Listed below are the static permittivity, refractive index and formation energy of 8 crystals of space group Pmn2_1 that contain sulfur. All values were obtained from PBEsol calculations in VASP.

\begin{tabular}{lrrr}
\hline
crystal & static relative permittivity & long-wavelength refractive index & formation energy (eV/atom) \\
\hline
In2SeS & 21.18 & 3.491 & -0.4956 \\
Ga2SeS & 12.13 & 2.844 & -0.5242 \\
GaInS2 & 16.85 & 3.155 & -0.5562 \\
Al2SeS & 9.55 & 2.567 & -0.6980 \\
Zn2SeS & 9.48 & 2.573 & -0.7277 \\
RuSO & 18.82 & 3.634 & -0.8106 \\
Mg2TeS & 8.09 & 2.266 & -1.0816 \\
CdSO4 & 8.76 & 1.780 & -1.4627 \\
\hline
\end{tabular}

A higher formation energy is mostly accompanied by a higher static permittivity in this table. Although the formation energy of Ga2SeS (-0.5242 eV/atom) is higher than that of RuSO (-0.8106 eV/atom), the static permittivity of Ga2SeS (12.13) is lower than that of RuSO (18.82). Of the crystals in the table, In2SeS has the highest formation energy (-0.4956 eV/atom) and CdSO4 the lowest formation energy (-1.4627 eV/atom).